This table gives calculated minimum direct gap, mean nearest-neighbour distance and effective hole mass for 8 crystals that contain oxygen. The method is PBE, and the program is GPAW 26.7.0.

| crystal | minimum direct gap (eV) | mean nearest-neighbour distance (Å) | hole mass (mₑ) |
|---|---|---|---|
| AlAsO3 (R3m) | 4.5 | 1.86 | 1.4 |
| Zr3Hf3Si2O16 (C2) | 4.2 | 1.90 | 2.3 |
| TiSnPb2O6 (Imm2) | 2.4 | 2.05 | 0.7 |
| HfTiCd2O6 (R3) | 2.4 | 2.04 | 1.5 |
| TiO2 (rutile) | 1.9 | 1.96 | 3.4 |
| TaAlPb2O6 (P4/mmm) | 1.6 | 2.11 | 0.5 |
| Na2SO (P31m) | 1.6 | 2.06 | 2.9 |
| Na2SeO (P31m) | 1.2 | 2.11 | 2.2 |

Crystals with a larger minimum direct gap mostly have a smaller mean nearest-neighbour distance. The tendency does not hold for TiSnPb2O6 and TiO2. The minimum direct gap of TiSnPb2O6 is larger (2.4 eV against 1.9 eV), but its mean nearest-neighbour distance is larger (2.05 Å against 1.96 Å).